The table lists minimum direct gap, ionisation energy and electron affinity for 8 films that contain selenium, calculated with vdW-DF-C09 in SIESTA. Geometries come from an earlier relaxation with PBEsol.

| crystal | crystal structure | film | minimum direct gap (eV) | ionisation energy (eV) | electron affinity (eV) |
|---|---|---|---|---|---|
| SnPb3Te2Se2(100) | C2/m | 14.4 Å | 0.39 | 3.93 | 3.545 |
| MgPbSeC(11-20) | R3m | 3.9 Å | 0.75 | 5.05 | 4.424 |
| Mg2Si2SeO5(100) | – | 12 Å, Se at the surface | 0.83 | 4.16 | 3.325 |
| Pb5Te2Se2S(11-20) | R3m | 8.8 Å | 1.10 | 4.80 | 3.765 |
| CdPbSeS(11-20) | R3m | 4.1 Å | 2.25 | 5.16 | 3.285 |
| Cd5Te2SeS2(11-20) | R3m | 4.3 Å | 2.26 | 5.62 | 3.360 |
| RbLiSe(100) | P4/nmm | 20.5 Å | 2.35 | 3.79 | 1.510 |
| MgZn4Se4S(11-20) | R3m | 4.0 Å | 2.87 | 6.05 | 3.178 |

A larger electron affinity generally goes with a smaller minimum direct gap here, though not in every case. MgPbSeC(11-20) and SnPb3Te2Se2(100) go against this: MgPbSeC(11-20) has the larger electron affinity (4.424 eV against 3.545 eV) but the larger minimum direct gap (0.75 eV against 0.39 eV). Electron affinity is almost the same for Mg2Si2SeO5(100) and CdPbSeS(11-20), 3.325 eV and 3.285 eV, while minimum direct gap differs clearly: 0.83 eV against 2.25 eV.